**On the density, formation energy and volume per atom of crystals that contain zirconium**

For 9 crystals that contain zirconium, the density, formation energy and volume per atom were calculated with MACE-MPA-0, using MACE 0.3.16. The results are collected in the following table. The mean atomic mass was derived from the formula of each crystal rather than from the calculations.

| crystal | structure | mean atomic mass (u) | density (g/cm³) | formation energy (eV/atom) | volume per atom (Å³) |
|---|---|---|---|---|---|
| ZrWSi2 | Pmmm | 82.8 | 8.6 | -0.1341 | 15.91 |
| ZrTiGe2 | Pmmn | 71.1 | 6.7 | -0.5243 | 17.73 |
| ZrPtSiP | P4/nmm | 86.3 | 8.8 | -0.7262 | 16.27 |
| ZrTa3C4 | C2/m | 85.3 | 12.2 | -0.7439 | 11.57 |
| Zr2Nb3C2N3 | I4mm | 52.7 | 7.5 | -1.0557 | 11.70 |
| Zr2Ta3N5 | R-3m | 79.5 | 11.6 | -1.2727 | 11.43 |
| ZrSiGe2O8 | P2/m | 32.7 | 5.4 | -2.3741 | 10.13 |
| ZrNbGeO6 | P3m1 | 39.2 | 5.6 | -2.4381 | 11.71 |
| ZrSiO4 | Ima2 | 30.6 | 1.9 | -3.0501 | 26.08 |

The highest formation energy in the table was that of ZrWSi2, -0.1341 eV/atom, and the lowest was that of ZrSiO4, -3.0501 eV/atom. As a tendency, the formation energy increased along with the mean atomic mass across the table. An exception was found in ZrPtSiP and ZrWSi2. Although the mean atomic mass was higher for ZrPtSiP (86.3 u) than for ZrWSi2 (82.8 u), the formation energy of ZrPtSiP was lower: -0.7262 eV/atom against -0.1341 eV/atom. The comparison of ZrTa3C4 with ZrTiGe2 gave one more exception. In spite of the higher mean atomic mass of ZrTa3C4, 85.3 u compared with 71.1 u, its formation energy of -0.7439 eV/atom was lower than the -0.5243 eV/atom of ZrTiGe2. Splitting the table into the 3 crystals that contain oxygen and the rest gave mean values of the formation energy of -2.6208 eV/atom and -0.7428 eV/atom, respectively.

Not all of these crystals were necessarily possible to make. The calculations did not decide this, and some existed only on paper.